**Results for crystals that contain antimony: maximum zone-centre phonon frequency without LO shift, minimum optical phonon frequency and volume per atom**

The following table gives the maximum zone-centre phonon frequency without LO shift, minimum optical phonon frequency and volume per atom of 13 crystals that contain antimony, as calculated in tblite 0.8.0 with GFN1-xTB.

| crystal | max. phonon at Γ, no LO shift (cm⁻¹) | min. optical phonon at Γ (cm⁻¹) | volume per atom (Å³) |
|---|---|---|---|
| In7SbAs6 (I-4m2) | 238 | -28.06 | 29.038 |
| In4SbAsP2 (Cm) | 328 | -30.86 | 28.610 |
| Ga3InSbAs3 (Cm) | 243 | 22.31 | 25.409 |
| Ga4SbAs3 (Amm2) | 224 | 27.93 | 25.334 |
| Ga4SbAs3 (Pmm2) | 225 | 37.93 | 25.282 |
| Ga5SbAs4 (R3m) | 243 | 25.88 | 25.072 |
| Ga5SbAs4 (Imm2) | 230 | 35.00 | 25.009 |
| Ga7SbAs6 (I-4m2) | 244 | 28.31 | 24.780 |
| Ga4SbAs4P (Cm) | 316 | 31.89 | 24.492 |
| Al2Ga4SbAs5 (P3m1) | 334 | 22.13 | 24.061 |
| Al4Ga4SbP7 (Pm) | 394 | 34.67 | 22.529 |
| B5SbP4 (Imm2) | 770 | 120.24 | 12.746 |
| B7SbN8 (Cmm2) | 1478 | -551.38 | 8.733 |

The maximum zone-centre phonon frequency without LO shift and the volume per atom mostly move in opposite directions. A crystal with a higher maximum zone-centre phonon frequency without LO shift usually has a smaller volume per atom. Comparing In4SbAsP2 with Ga5SbAs4 (Imm2) shows an exception. The maximum zone-centre phonon frequency without LO shift of In4SbAsP2 is higher (328 cm⁻¹ against 230 cm⁻¹), while its volume per atom is larger (28.610 Å³ against 25.009 Å³).

In the phonon table, a negative frequency stands for an imaginary frequency. Where one appears, the structure is not stable in this form.